## Crystals of space group R3m: density and volume per atom

For 13 crystals of space group R3m, the density and volume per atom were calculated with PBEsol. The calculations were done in VASP 6.6.1. The table shows the results.

```
crystal      density (g/cm³)  volume per atom (Å³)
CSO                     1.48                 22.53
LiCl                    1.75                 20.08
NaCl                    2.17                 22.31
C3N4                    2.38                  9.16
Al                      2.76                 16.24
SrO                     4.04                 21.30
GaAlAs2                 4.48                 22.83
Ga2PN                   4.86                 15.74
Ta3Au2AsO13             5.37                 19.85
Ga2AsN                  5.61                 16.90
ZnCdTe2                 5.71                 31.45
BaTiO3                  6.03                 12.84
PtSe2                   9.68                 20.19
```

ZnCdTe2 has a volume per atom of 31.45 Å³. This is the largest volume per atom in the table. C3N4 has the smallest volume per atom, at 9.16 Å³. In this table, the volume per atom and the density are not clearly related.

The density in g/cm³ is 1.6605 times a quotient. That quotient is the mean atomic mass in u divided by the volume per atom in Å³. Compare LiCl and Ta3Au2AsO13. Their volume per atom is almost the same, 20.08 Å³ and 19.85 Å³. Their density is not, with 1.75 g/cm³ for LiCl and 5.37 g/cm³ for Ta3Au2AsO13. A mean volume per atom of 13.93 Å³ is found for the 3 crystals that contain nitrogen. The remaining crystals give a mean of 20.96 Å³.